For 10 point defects in crystals that contain zirconium, distance to the site's neighbours and change in volume per atom were calculated with PET-OMat-S in UPET 0.3.1, and the table gives the results.

```
crystal    crystal structure                      defect  mean distance to neighbours (Å)  change in volume (%)
Zr2SiGeO8                I-4  Ta-doped, cell of 24 atoms                             2.15                 −1.86
Zr2N                  rutile                    6.25% Nb                             2.22                 −0.96
Ba2ZrTiO6              Fm-3m  La-doped, cell of 40 atoms                             2.82                 −0.75
ZrTiN2                P4/mmm                      25% Hf                             2.20                 −0.54
ZrHfGe2O8                I-4  Al-doped, cell of 24 atoms                             1.81                 −0.12
Zr5Ga2C3                R-3m  Zn-doped, cell of 30 atoms                             3.17                  0.05
ZrNbN2                  Pmma                     12.5% O                             2.31                  0.35
ZrCo2            cubic Laves  Fe-doped, cell of 24 atoms                             2.43                  0.39
ZrSiO4              I4_1/amd   N-doped, cell of 36 atoms                             1.71                  0.57
Zr5Si3              P6_3/mcm  Sn-doped, cell of 32 atoms                             3.01                  1.52
```

Sn-doped Zr5Si3 has the largest change in volume per atom in the table, 1.52 %. The smallest belongs to Ta-doped Zr2SiGeO8, with −1.86 %. Across these crystals, change in volume per atom and distance to the site's neighbours appear unrelated.